# Comparing maximum gap near the Fermi level and defect formation energy across point defects in crystals that contain gallium

The maximum gap near the Fermi level and defect formation energy shown below were not measured but calculated, with PBE in Quantum ESPRESSO, for 8 point defects in crystals that contain gallium.

| crystal | crystal structure | defect | max. gap near the Fermi level (eV) | defect formation energy (eV) |
|---|---|---|---|---|
| AlGaO3 | Cm | Al-on-Ga antisite (4-fold site), cell of 30 atoms | 3.17 | -2.864 |
| Al5Ga2As5P2 | R3m | P-on-As antisite (site 4 of 5), cell of 42 atoms | 1.15 | -0.256 |
| Al2Ga3InP6 | P3m1 | In-on-Ga antisite (site 2 of 3), cell of 36 atoms | 1.02 | 0.435 |
| Al5Ga3As8 | P3m1 | Ga-on-Al antisite (site 5 of 5), cell of 48 atoms | 0.80 | 0.305 |
| Ga2AsP | P-4m2 | H interstitial, +1% biaxial strain in the (001) plane, cell of 33 atoms | 0.74 | 1.660 |
| AlGa2As3 | P3m1 | Ga vacancy (site 1 of 2), cell of 23 atoms | 0.48 | 3.062 |
| Ga4As3P | I-42m | P vacancy, cell of 31 atoms | 0.47 | 3.057 |
| Sc2AlGaN4 | P4/mmm | Al-on-Sc antisite, cell of 32 atoms | 0.24 | 1.301 |

The defect formation energy and the maximum gap near the Fermi level generally move in opposite directions here: where the defect formation energy is higher, the maximum gap near the Fermi level is usually smaller. Not every pair follows the trend, however. The Ga vacancy in AlGa2As3 has a higher defect formation energy than the Al-on-Sc antisite in Sc2AlGaN4, with 3.062 eV compared with 1.301 eV, but its maximum gap near the Fermi level of 0.48 eV is larger than the 0.24 eV of the Al-on-Sc antisite in Sc2AlGaN4. The mean defect formation energy is 1.566 eV for the 5 crystals that contain arsenic and -0.376 eV for the crystals that remain.